# Minimum direct gap and effective electron mass of crystals that contain germanium

The table holds 6 crystals that contain germanium. It lists their minimum direct gap and effective electron mass. GPAW 26.7.0 was used to compute these with MS2. The structures used here come from a relaxation with PBE.

| crystal | structure | minimum direct gap (eV) | electron mass (mₑ) |
|---|---|---|---|
| TiGeO3 | Amm2 | 2.6 | 1.588 |
| SiGeO4 | I-4 | 5.1 | 0.547 |
| Si3Ge3N8 | P-6 | 3.4 | 0.338 |
| In2Ge2O7 | Fd-3m | 1.4 | 0.168 |
| Ga2Ge2O7 | Fd-3m | 0.9 | 0.155 |
| RbGeIBr2 | P4/mmm | 0.5 | 0.093 |

The minimum direct gap mostly grows with the effective electron mass. A few crystals may break this pattern. TiGeO3 and SiGeO4 go against this tendency. TiGeO3 has the larger effective electron mass, 1.588 mₑ against 0.547 mₑ. Yet its minimum direct gap is smaller, 2.6 eV against 5.1 eV.